The minimum optical phonon frequency, longitudinal speed of sound and volume per atom of 19 crystals that contain phosphorus appear in the table that follows. They come from calculations with GFN1-xTB, carried out in tblite.

```
crystal,min. optical phonon at Γ (cm⁻¹),longitudinal speed of sound (km/s),volume per atom (Å³)
In6As5P (Cm),10.5,3.7,27.822
In7As5P2 (R3m),11.8,3.8,27.599
In3As2P (Cmc2_1),25.6,3.9,27.519
In3As2P (Imm2),26.3,3.9,27.514
In3AsP2 (P6_3mc),23.2,4.3,27.067
Ga4SbAs2P (Amm2),26.2,4.5,24.811
In6P5N (C222),52.3,4.6,24.931
Ga4As3P (P-43m),67.2,4.7,23.594
Ga4SbAsP2 (Amm2),35.3,4.8,24.333
AlIn4P5 (R3m),34.7,5.0,25.423
Al2InAsP2 (I-4m2),58.8,5.3,22.865
Al8As7P (Pmm2),43.7,5.4,21.608
AlGaInP3 (Cm),68.4,5.7,23.072
Al2AsP (I-42d),82.3,6.1,21.446
Al3BAs2P2 (Pm),45.3,6.2,18.951
Al5AsP4 (I-4),115.2,6.8,21.437
B4AsP3 (Amm2),157.4,9.7,12.253
B4AsP3 (R3m),127.4,9.7,12.236
B6AsP5 (Cm),162.1,10.1,12.149
```

The longitudinal speed of sound is highest for B6AsP5 (10.1 km/s) and lowest for In6As5P (3.7 km/s). As a general tendency, where the volume per atom is larger, the longitudinal speed of sound is lower. Compare AlIn4P5 with Ga4SbAs2P: AlIn4P5 has the larger volume per atom, 25.423 Å³ as against 24.811 Å³, and yet its longitudinal speed of sound (5.0 km/s) is higher than that of Ga4SbAs2P (4.5 km/s). Of the crystals listed, 4 contain boron. Their mean longitudinal speed of sound is 8.9 km/s, against 4.8 km/s for the others.